Crystals of two elements: minimum direct gap and volume per atom

This table covers 16 crystals of two elements. Listed are minimum direct gap and volume per atom, calculated at the LDA level with SIESTA.

| crystal | structure | minimum direct gap (eV) | volume per atom (Å³) |
|---|---|---|---|
| BN | NiAs type | 5.4 | 5.3 |
| Al2O3 | R3m | 4.4 | 8.8 |
| BN | P-6m2 | 4.2 | 8.4 |
| Sc2O3 | P-3m1 | 3.9 | 10.5 |
| MgS | NiAs type | 3.6 | 17.2 |
| ZnCl2 | Pnnm | 3.4 | 19.3 |
| RbH | rock salt | 2.4 | 24.5 |
| TiO2 | P4_2/nmc | 2.4 | 9.3 |
| Al4C3 | R-3m | 2.0 | 11.3 |
| SnO2 | P6_222 | 1.8 | 21.8 |
| PbF4 | I4/mmm | 1.5 | 13.8 |
| WS3 | P4/ncc | 0.8 | 22.6 |
| CdTe | P6_3mc | 0.7 | 33.2 |
| Zr3N4 | Fd-3m | 0.6 | 13.2 |
| Mg3Sb2 | Pn-3m | 0.3 | 28.2 |
| Si9Sn | I-4m2 | 0.2 | 21.1 |

Values of minimum direct gap range from 0.2 eV for Si9Sn to 5.4 eV for BN (NiAs type). In most pairs of crystals, the one with the larger volume per atom has the smaller minimum direct gap. Compare RbH and Zr3N4: RbH has the larger volume per atom (24.5 Å³, 13.2 Å³), yet its minimum direct gap of 2.4 eV is larger than that of Zr3N4, 0.6 eV.